In this section we turn to 6 crystals of three elements, whose band gaps were calculated with mTASK using VASP 6.6.1 and are set out in the table below. The crystal structures used here had been relaxed beforehand with PBEsol. The mean atomic mass in the table is not a result of the calculations but follows directly from the chemical formula.

| crystal | mean atomic mass (u) | band gap (eV) |
|---|---|---|
| MgZnS2 (P3m1) | 38 | 4.503 |
| Al2HgSe2 (R-3m) | 82 | 2.475 |
| TiZnO3 (R-3) | 32 | 4.147 |
| InAgSe2 (R-3m) | 95 | 0.000 |
| LaNbSe4 (C2/c) | 91 | 0.392 |
| HfZnO3 (R-3) | 58 | 6.065 |

The mean atomic mass broadly moves against the band gap, so that crystals whose band gap is larger tend to have a mean atomic mass that is lower. The tendency does not hold everywhere. Compared with TiZnO3, HfZnO3 has the larger band gap (6.065 eV against 4.147 eV) but a mean atomic mass that is higher, 58 u against 32 u.